The following table collects the density and elastic constant C12 for 11 crystals of space group R3m. Every entry comes from a calculation with SevenNet-l3i5 in SevenNet 0.13.0.

```
crystal     density (g/cm³)  C12 (GPa)
Al2Cu2Pt                8.9        130
Tl3BiSe3                7.6          8
Bi3Sb5                  7.5         30
AlAgTeS                 5.7         61
Y2Sc2InN5               5.7        119
Mn2ZnCdTe4              5.1         28
Si3GeSn2C4              5.0         87
AlBSbAs                 4.6         41
TiZnSeC                 4.4         40
Al3InP2N2               3.7         60
Si11Ge3                 3.0         59
```

Of all the crystals listed, Al2Cu2Pt has the highest density, 8.9 g/cm³, while Si11Ge3 has the lowest, 3.0 g/cm³. The density and the elastic constant C12 do not seem to follow each other here in any clear way. Look at Mn2ZnCdTe4 next to Si3GeSn2C4: a density of 5.1 g/cm³ against 5.0 g/cm³ is hardly a difference, but an elastic constant C12 of 28 GPa against 87 GPa clearly is.